## Results for crystals of space group P6_3: electronic permittivity, lattice parameter a and minimum optical phonon frequency

Calculations with PBEsol in VASP 6.6.1 give the electronic permittivity, lattice parameter a and minimum optical phonon frequency of 6 crystals of space group P6_3. The table collects the results.

```
crystal  electronic relative permittivity  a (Å)  min. optical phonon at Γ (cm⁻¹)
LiIO3                               4.080  5.404                            111.6
LaH3O3                              3.536  6.436                            110.1
KGaSnO4                             3.157  5.485                            -94.2
KGaGeO4                             2.908  5.273                            -71.9
KGaSiO4                             2.658  5.183                            -27.7
KAlSiO4                             2.478  5.158                             56.8
```

Crystals with a larger lattice parameter a tend to have a higher electronic permittivity as well. The rule is not strict. Not every pair follows this. LaH3O3 has a lattice parameter a of 6.436 Å, and LiIO3 one of 5.404 Å. The electronic permittivity of LaH3O3 is lower, however, at 3.536 compared with 4.080. At the top of the range lies LiIO3, with an electronic permittivity of 4.080. At the bottom lies KAlSiO4, with 2.478. By convention, imaginary phonon frequencies appear in the table with a negative sign. Such a frequency means that this form of the structure is not stable.